Band gaps of crystals of space group I4/mmm

The band gaps given here for 10 crystals of space group I4/mmm are results of PBE+D3(BJ) calculations carried out with GPAW 26.7.0. Structures relaxed beforehand with PBEsol were used. Values of the mean atomic mass derive from the formula rather than from the calculations.

```json
[
  {"crystal": "MgHg2", "band gap (eV)": 0.00, "mean atomic mass (u)": 141.8},
  {"crystal": "In", "band gap (eV)": 0.00, "mean atomic mass (u)": 114.8},
  {"crystal": "Ag2Te", "band gap (eV)": 0.00, "mean atomic mass (u)": 114.4},
  {"crystal": "Ba4As2O", "band gap (eV)": 0.61, "mean atomic mass (u)": 102.2},
  {"crystal": "CsAgO", "band gap (eV)": 1.52, "mean atomic mass (u)": 85.6},
  {"crystal": "Ba4BiSb2AsO12", "band gap (eV)": 0.00, "mean atomic mass (u)": 63.4},
  {"crystal": "K2Na2I2O", "band gap (eV)": 1.50, "mean atomic mass (u)": 56.3},
  {"crystal": "K2Na2Br2O", "band gap (eV)": 1.20, "mean atomic mass (u)": 42.9},
  {"crystal": "K2Na2Cl2O", "band gap (eV)": 1.20, "mean atomic mass (u)": 30.2},
  {"crystal": "Na5Li3F8", "band gap (eV)": 6.93, "mean atomic mass (u)": 18.0}
]
```

Crystals that contain sodium, 4 in number, have a mean band gap of 2.71 eV. For the others the mean is 0.35 eV. Where the mean atomic mass is higher, the band gap is usually smaller. This does not hold for CsAgO and K2Na2Br2O. The mean atomic mass of CsAgO is higher, 85.6 u against 42.9 u, while its band gap is larger, 1.52 eV against 1.20 eV.